A table of work function and density of states near the Fermi level for films with (11-20) faces that contain gold

Here we look at 15 films with (11-20) faces that contain gold. Their work function and density of states near the Fermi level, as listed below, are results of calculations with PBEsol, performed in Quantum ESPRESSO 7.5.

| crystal | crystal structure | film | work function (eV) | DOS within 0.2 eV of the Fermi level (states/eV per atom) |
|---|---|---|---|---|
| Au3Pd2Pt(11-20) | – | 8 Å, Pt at the surface | 5.35 | 1.089 |
| Au5Pd3Pt2(11-20) | – | 7 Å, Pt at the surface | 5.17 | 0.955 |
| AuPd(11-20) | R-3m | 4.2 Å | 5.14 | 1.133 |
| AuPt(11-20) | R-3m | 7.0 Å | 5.10 | 0.897 |
| NiAu3Pd2(11-20) | – | 8 Å, Ni at the surface | 4.94 | 0.898 |
| InAuSb2(11-20) | P3m1 | 4.3 Å | 4.85 | 0.768 |
| AgAu(11-20) | – | 9 Å, Ag at the surface | 4.69 | 0.345 |
| ZnAg2Au3(11-20) | – | 9 Å, Zn at the surface | 4.65 | 0.290 |
| Ag2Au3Hg(11-20) | – | 9 Å, Hg at the surface | 4.58 | 0.316 |
| CuAuSn2(11-20) | P-3m1 | 8.5 Å | 4.55 | 0.440 |
| ScAuSi(11-20) | P-6m2 | 4.2 Å | 4.47 | 0.821 |
| CdAu(11-20) | WC type | 7.6 Å | 4.46 | 0.447 |
| In2NiCu2Au(11-20) | P3m1 | 4.4 Å | 4.43 | 0.453 |
| Cd5Ag3Au2(11-20) | – | 8 Å, Au at the surface | 4.37 | 0.392 |
| MgAg2Au3(11-20) | – | 9 Å, Mg at the surface | 3.96 | 0.304 |

There is a general tendency for the work function to be larger where the density of states near the Fermi level is higher. The tendency does not hold for every pair. Compare In2NiCu2Au(11-20) and ZnAg2Au3(11-20): In2NiCu2Au(11-20) has the higher density of states near the Fermi level (0.453 states/eV per atom against 0.290 states/eV per atom), while its work function is smaller (4.43 eV against 4.65 eV). Of the crystals in the table, 4 contain palladium. Their mean density of states near the Fermi level is 1.019 states/eV per atom, whereas the remaining crystals have a mean of 0.498 states/eV per atom. The density of states near the Fermi level ranges from 0.290 states/eV per atom for ZnAg2Au3(11-20) to 1.133 states/eV per atom for AuPd(11-20).